Crystals of four elements: mean nearest-neighbour distance and minimum direct gap

Below are PBE results for 19 crystals of four elements. The calculations were run in Quantum ESPRESSO 7.5 and give the mean nearest-neighbour distance and minimum direct gap of each crystal.

| crystal | mean nearest-neighbour distance (Å) | minimum direct gap (eV) |
|---|---|---|
| CdPbSeS (R3m) | 2.87 | 0.926 |
| Mg3Cd4Te6Se (R3m) | 2.80 | 0.701 |
| Mg2Zn2Te3Se (Pmm2) | 2.63 | 1.282 |
| AlGaCu2Te4 (I-4) | 2.62 | 0.512 |
| La4Se3S2O2 (Amm2) | 2.57 | 0.965 |
| K2Zn3P2Cl2 (Ima2) | 2.52 | 2.231 |
| Ba2LaTaO6 (Fm-3m) | 2.26 | 3.532 |
| Ba7CaSn8O24 (Pm-3m) | 2.25 | 0.536 |
| Ba4NbInO8 (C2/m) | 2.24 | 2.939 |
| K2NbSbO6 (Fm-3m) | 2.17 | 2.037 |
| CsLiWO4 (I-4) | 2.02 | 4.750 |
| Lu2AlGaO6 (R3) | 2.00 | 3.826 |
| Y2AlGaO6 (P-6m2) | 1.98 | 3.150 |
| CaTi2PbO6 (Pmm2) | 1.97 | 2.951 |
| NaTi2BiO6 (P4mm) | 1.96 | 2.459 |
| Li2NbBiO6 (Amm2) | 1.94 | 0.434 |
| Ag6WSiO8 (R3) | 1.90 | 0.809 |
| Sc2InBN4 (I-4m2) | 1.86 | 0.709 |
| Hf2SiSnO8 (I-4m2) | 1.85 | 3.380 |

No clear trend links the minimum direct gap to the mean nearest-neighbour distance here. Compare Mg3Cd4Te6Se and Sc2InBN4. Their minimum direct gaps are 0.701 eV and 0.709 eV, nearly equal. Their mean nearest-neighbour distances are 2.80 Å and 1.86 Å, clearly different. Of all crystals listed, CdPbSeS has the largest mean nearest-neighbour distance (2.87 Å). Hf2SiSnO8 has the smallest mean nearest-neighbour distance (1.85 Å).